Calculated work function and density of states near the Fermi level for films that contain antimony

The table below lists the work function and density of states near the Fermi level of 10 films that contain antimony, all calculated with PBEsol in Quantum ESPRESSO.

| crystal | crystal structure | film | work function (eV) | DOS within 0.2 eV of the Fermi level (states/eV per atom) |
|---|---|---|---|---|
| In6Sb4As5P5(11-20) | – | 10 Å, Sb at the surface | 4.707 | 0.681 |
| KNi2Sb2P2(100) | Immm | 6.3 Å | 3.928 | 0.590 |
| NiCuSb2(10-10) | P-3m1 | 7.0 Å | 4.712 | 0.571 |
| Cr2SbTe(11-20) | P-6m2 | 6.0 Å | 4.419 | 0.571 |
| NiSb2(010) | Pnnm | 15.7 Å | 4.520 | 0.490 |
| In2Ni3Sb2(001) | C2/m | 14.9 Å | 3.959 | 0.392 |
| InPd2Sb(100) | Pmn2_1 | 7.9 Å | 4.527 | 0.387 |
| ZnSnSb2(001) | – | 14 Å, Sb at the surface | 4.588 | 0.365 |
| YSb(110) | rock salt | 13.0 Å | 3.996 | 0.261 |
| InBSbN(11-20) | P3m1 | 5.4 Å | 4.598 | 0.218 |

The work function does not follow the density of states near the Fermi level in any evident way here.